Table of minimum direct gaps: crystals of space group P-1

This table holds the minimum direct gaps of 6 crystals of space group P-1, calculated with r2SCAN+D4 in VASP. The structures were relaxed beforehand with HSE06+D3, not with the method used here. The mean atomic mass needs no calculation beyond the formula itself.

```
crystal         minimum direct gap (eV)  mean atomic mass (u)
H4C8N                              1.73                  8.78
CdH14C14N2Cl2O                     2.23                 12.05
H2C10SO2F4                         3.32                 13.80
HgH14C14N2Cl2O                     2.31                 14.64
H2C7S6                             1.39                 18.56
TeH2C10O2F4                        2.88                 18.83
```

Of all entries, H2C10SO2F4 comes out with the largest minimum direct gap (3.32 eV). The smallest minimum direct gap is that of H2C7S6, at 1.39 eV. Set side by side, the minimum direct gaps and mean atomic masses of these crystals show no clear pattern.